Here we compare density, minimum direct gap and mean nearest-neighbour distance for 8 crystals that contain bromine. The values come from calculations with vdW-DF2, run in SIESTA. One column is different. The mean atomic mass comes from the formula, not from the calculations.

| crystal | structure | mean atomic mass (u) | density (g/cm³) | minimum direct gap (eV) | mean nearest-neighbour distance (Å) |
|---|---|---|---|---|---|
| Li4BrCl3 | Cmmm | 26.75 | 2.353 | 5.348 | 2.638 |
| KBrO3 | P2_1/m | 33.40 | 2.902 | 3.552 | 1.963 |
| Ca6P3Br2Cl | P31m | 44.05 | 2.348 | 2.154 | 2.871 |
| Ca6As3Br2Cl | P31m | 55.04 | 2.779 | 1.782 | 2.919 |
| Ca6Sb3Br2Cl | P31m | 66.75 | 2.963 | 1.437 | 3.004 |
| Ca6Bi3Br2Cl | P31m | 88.56 | 3.797 | 1.008 | 3.021 |
| TiPbBr6 | R3 | 91.81 | 4.613 | 1.297 | 2.650 |
| BiBr3 | P2_1/c | 112.17 | 5.065 | 2.443 | 2.976 |

- Crystals with a larger minimum direct gap mostly have a smaller mean nearest-neighbour distance. The trend is not strict.
- One exception is BiBr3 compared with TiPbBr6. The minimum direct gap of BiBr3 is larger (2.443 eV against 1.297 eV). Its mean nearest-neighbour distance, 2.976 Å, is still larger than the 2.650 Å of TiPbBr6.
- Here is a group series: Ca6P3Br2Cl 2.871 Å, Ca6As3Br2Cl 2.919 Å, Ca6Sb3Br2Cl 3.004 Å, Ca6Bi3Br2Cl 3.021 Å. The mean nearest-neighbour distance increases from each crystal to the next.